Ionisation energy, band gap, mean nearest-neighbour distance and surface energy: films that contain germanium

We calculated the ionisation energy, band gap, mean nearest-neighbour distance and surface energy of 17 films that contain germanium with PBEsol, using the unnamed plane-wave code. The table collects the results.

| crystal | crystal structure | film | ionisation energy (eV) | band gap (eV) | mean nearest-neighbour distance (Å) | surface energy (J/m²) |
|---|---|---|---|---|---|---|
| SrGeF6(110) | Fm-3m | 5.9 Å | 8.5 | 5.529 | 1.8689 | 0.470 |
| SiGeO4(110) | C222_1 | 15.0 Å | 8.3 | 4.194 | 1.6450 | 0.950 |
| ZrGeO4(010) | Cmmm | 6.7 Å | 7.5 | 1.865 | 1.9090 | 0.901 |
| GeO2(101) | rutile | 12.1 Å | 7.3 | 1.695 | 1.8286 | 1.620 |
| ZnGeO3(10-11) | R-3 | 16.5 Å | 7.1 | 1.707 | 1.8640 | 1.445 |
| Ca2Ge3O8(110) | C2/m | 5.1 Å | 7.1 | 3.092 | 1.8449 | 0.882 |
| SiGeN2O(100) | P2_1 | 9.6 Å | 6.8 | 2.894 | 1.6824 | 1.739 |
| LaTaSiGeO8(100) | I-4m2 | 3.5 Å | 6.7 | 1.996 | 1.7739 | 0.903 |
| GeTe2O6(010) | P2_1/c | 6.9 Å | 6.7 | 2.630 | 1.9072 | 0.504 |
| LiGeBO4(100) | I-4 | 6.8 Å | 5.8 | 2.494 | 1.6005 | 1.243 |
| MgAg2GeTe4(100) | I-42m | 12.7 Å | 5.5 | 0.425 | 2.6402 | 0.424 |
| CuGeAsSe(11-20) | R3m | 7.9 Å | 5.0 | 0.214 | 2.3685 | 0.556 |
| Sc2Ge2Te4Se(010) | Cm | 11.5 Å | 4.9 | 0.944 | 2.7117 | 0.231 |
| Si2GeC(100) | Pmn2_1 | 8.5 Å | 4.8 | 0.330 | 1.9908 | 1.200 |
| Si2Ge4Sn3C(100) | Imm2 | 4.0 Å | 4.7 | 0.436 | 2.2934 | 0.616 |
| GeSe2(110) | Pa-3 | 9.6 Å | 4.5 | 0.503 | 2.4405 | 0.239 |
| Si2GeSnC2(100) | I-4m2 | 3.5 Å | 3.8 | 0.204 | 1.9561 | 0.930 |

The band gap ranges from 0.204 eV for Si2GeSnC2(100) up to 5.529 eV for SrGeF6(110). Crystals with a higher ionisation energy mostly have a larger band gap too. GeTe2O6(010) and GeO2(101) are one counterexample. The ionisation energy of GeO2(101) (7.3 eV) is higher than that of GeTe2O6(010) (6.7 eV), but the band gap of GeO2(101) (1.695 eV) is smaller than that of GeTe2O6(010) (2.630 eV). The 3 crystals that contain carbon have a mean band gap of 0.323 eV. The others average 2.156 eV.